**Data for crystals that contain nickel: calculated density and mean nearest-neighbour distance**

Listed here are 9 crystals that contain nickel with their density and mean nearest-neighbour distance. These are calculated values, obtained with PBEsol in CP2K 2026.2, not measurements.

```
crystal         structure  density (g/cm³)  mean nearest-neighbour distance (Å)
LaNi2         cubic Laves              8.8                                 2.72
LaNiPt4              Cmmm             15.5                                 2.67
In3Ni2Au             Cmmm              9.8                                 2.65
NiGe               P6/mmm              7.7                                 2.46
TaNiSi       half-Heusler             10.1                                 2.43
LiCoNiGe            F-43m              7.5                                 2.42
Ti4Ni3PtSi4            Pm              7.0                                 2.40
CoNi6IrSi8             Pm              7.1                                 2.28
NiS                Cmc2_1              4.9                                 2.16
```

As a rule, crystals with a larger mean nearest-neighbour distance also have a higher density, though the tendency is not strict. One exception is LaNi2. Its mean nearest-neighbour distance is larger than that of TaNiSi (2.72 Å against 2.43 Å), yet its density is lower (8.8 g/cm³ against 10.1 g/cm³). Of the crystals listed, LaNiPt4 has the highest density, at 15.5 g/cm³, and NiS has the lowest density, at 4.9 g/cm³.